The table lists the elastic constant C13, bulk modulus and formation energy of 15 crystals that contain cadmium. All values were calculated with PET-OMAD-S in UPET 0.3.1.

| crystal | structure | C13 (GPa) | bulk modulus (GPa) | formation energy (eV/atom) |
|---|---|---|---|---|
| TiZnCdSe4 | I-4 | 21.2 | 30.31 | −0.68 |
| CdPb4Te5 | I4/m | 7.3 | 41.98 | −0.34 |
| CaCd2BiAs | P3m1 | 26.6 | 42.35 | −0.43 |
| CdHgTeSe | R3m | 31.1 | 45.00 | −0.31 |
| Cd2TeSe | I-42d | 40.3 | 45.20 | −0.46 |
| InCdSbS | R3m | 30.4 | 46.49 | −0.29 |
| Cd2HgSe3 | P3m1 | 36.5 | 50.84 | −0.44 |
| CdSnPbSe3 | P3m1 | 43.1 | 55.02 | −0.48 |
| Cd5HgSeS5 | P3m1 | 43.0 | 58.05 | −0.54 |
| CdSn2Se2S | P3m1 | 49.6 | 59.64 | −0.46 |
| MgCdTeSe | P4/mmm | 32.5 | 60.55 | −0.66 |
| CaHfCd2Sn4 | P4/mmm | 45.1 | 61.32 | −0.30 |
| Be3Cd3Se2S4 | P3m1 | 45.0 | 64.77 | −0.67 |
| Zn3CdHgS5 | R3m | 45.2 | 67.26 | −0.63 |
| CdGeN2 | P3m1 | 88.6 | 126.76 | 0.20 |

The bulk modulus varies without a clear dependence on the formation energy.